## Films that contain nitrogen: calculated band gap and ionisation energy

The table below lists the band gap and ionisation energy of 11 films that contain nitrogen, calculated with TPSS in VASP. The structures were not relaxed with the method used for these calculations. They come from an earlier relaxation with r2SCAN.

| crystal | crystal structure | film | band gap (eV) | ionisation energy (eV) |
|---|---|---|---|---|
| CsCSN(100) | Pnma | 8.2 Å | 4.381 | 5.5 |
| ScAlN2(11-20) | P3m1 | 10.0 Å | 2.300 | 4.1 |
| Sc5InN6(100) | C2/m | 9.6 Å | 0.667 | 3.3 |
| CaLiN(010) | Pnma | 3.6 Å | 0.329 | 2.3 |
| H4BrN(110) | P-43m | 14.0 Å | 4.059 | 5.6 |
| Hf2N2O(101) | I4/mmm | 11.2 Å | 2.410 | 4.9 |
| TaNO(001) | P2_1/c | 10.3 Å | 1.984 | 6.9 |
| GaAlN2(100) | Pca2_1 | 13.6 Å | 2.274 | 5.6 |
| Ge3N4(0001) | P6_3/m | 4.6 Å | 0.601 | 6.1 |
| AlBN2(11-20) | P3m1 | 7.1 Å | 2.674 | 4.9 |
| InN(110) | zinc blende | 5.4 Å | 0.660 | 5.1 |

Of all the crystals in the table, TaNO(001) has the highest ionisation energy (6.9 eV) and CaLiN(010) has the lowest ionisation energy (2.3 eV). We see no consistent pattern linking ionisation energy to band gap among these crystals. CsCSN(100) and GaAlN2(100) have nearly the same ionisation energy (5.5 eV and 5.6 eV), but their band gap differs clearly: 4.381 eV against 2.274 eV.